Calculated minimum optical phonon frequency, elastic constant C11 and elastic constant C12 of crystals that contain copper

Set: 12 crystals that contain copper. Quantities: minimum optical phonon frequency, elastic constant C11 and elastic constant C12. Source: EAM calculations in LAMMPS. Mean atomic mass comes from the formula, not from the calculations.

```
crystal        structure  mean atomic mass (u)  min. optical phonon at Γ (cm⁻¹)  C11 (GPa)  C12 (GPa)
Co3Cu4Pt            P3m1                  78.3                            38.08        228        141
CuAg                P3m1                  85.7                            58.13        224        125
AlNi2Cu4Pt          R-3m                  74.2                            83.77        201         85
Cu2AgAu           P4/mmm                 108.0                            91.60        174        101
CoCu7              P-6m2                  63.0                            97.60        221        122
NiCu6Pt           P4/mmm                  79.4                           104.47        190        128
CuAg3         Cu3Au type                  96.8                           112.71        147        105
FeCu3             P4/mmm                  61.6                           117.66        223         63
NiCu2Pt           I4/mmm                  95.2                           148.06        224        169
ZrTiCu2           P4/mmm                  66.5                           155.56        138        113
Al3Cu         Cu3Au type                  36.1                           161.01        142         84
Al2Cu       antifluorite                  39.2                           320.62        122         84
```

In most cases, where the minimum optical phonon frequency is higher, the elastic constant C11 is lower. NiCu2Pt goes against this. Its minimum optical phonon frequency is higher than that of Cu2AgAu (148.06 cm⁻¹ against 91.60 cm⁻¹). Yet its elastic constant C11 is higher (224 GPa against 174 GPa). The minimum optical phonon frequency spans from 38.08 cm⁻¹ for Co3Cu4Pt to 320.62 cm⁻¹ for Al2Cu.